The following table gives calculated values for the maximum zone-centre phonon frequency without LO shift, minimum optical phonon frequency, volume per atom and formation energy of 9 crystals of space group I4mm. All values come from MACE-MPA-0 calculations performed in MACE.

| crystal | max. phonon at Γ, no LO shift (cm⁻¹) | min. optical phonon at Γ (cm⁻¹) | volume per atom (Å³) | formation energy (eV/atom) |
|---|---|---|---|---|
| Ta3W4 | 169 | 22.4 | 17.310 | 0.274 |
| Zn2FeRu3Pb2 | 190 | -27.4 | 16.347 | 0.347 |
| SrPd2BiP | 216 | -56.0 | 22.353 | -0.674 |
| YScGaN3 | 574 | -191.2 | 12.767 | -1.111 |
| Ti2SnN2O | 608 | -40.2 | 12.474 | -1.262 |
| SrLaInO4 | 666 | -103.7 | 15.649 | -2.648 |
| Ca3HfGeO7 | 760 | -99.9 | 12.997 | -2.899 |
| SrMgTi2O6 | 799 | -64.0 | 13.799 | -3.091 |
| Y2AlGa2N5 | 821 | -337.4 | 12.158 | -0.790 |

At the upper end of the range of volumes per atom stands SrPd2BiP with 22.353 Å³, and at the lower end Y2AlGa2N5 with 12.158 Å³. A larger volume per atom is usually accompanied by a lower maximum zone-centre phonon frequency without LO shift in this table. An exception is SrMgTi2O6 compared with Ti2SnN2O. Its volume per atom is larger: 13.799 Å³ versus 12.474 Å³. Its maximum zone-centre phonon frequency without LO shift is higher: 799 cm⁻¹ versus 608 cm⁻¹.

By the usual convention, the table reports imaginary phonon frequencies as negative values, so any negative entry marks the structure as unstable in this form.